This table gives ionisation energy, electron affinity and band gap for 6 films that contain carbon. The values are not measured. They were calculated with PBEsol, using VASP 6.6.1.

\begin{tabular}{lrrrrr}
\hline
crystal & crystal structure & film & ionisation energy (eV) & electron affinity (eV) & band gap (eV) \\
\hline
Si2Ge5C(11-20) & P3m1 & 7.5 Å & 4.85 & 4.5 & 0.348 \\
Si2Ge3C(010) & Cm & 3.6 Å & 4.94 & 4.2 & 0.731 \\
KC(100) & Immm & 9.3 Å & 3.79 & 0.8 & 2.961 \\
SiC(110) & zinc blende & 12.3 Å, H-capped & 5.07 & 3.4 & 1.685 \\
Ag2CO3(001) & P2\_1/m & 4.9 Å & 5.81 & 4.3 & 1.492 \\
SnC(11-20) & wurtzite & 7.1 Å, H-capped & 4.76 & 2.2 & 2.589 \\
\hline
\end{tabular}

Crystals with a larger electron affinity mostly have a smaller band gap. This is a tendency, not a strict rule. Compare Ag2CO3(001) and Si2Ge3C(010). Ag2CO3(001) has the larger electron affinity, 4.3 eV against 4.2 eV. Its band gap, however, is larger: 1.492 eV against 0.731 eV.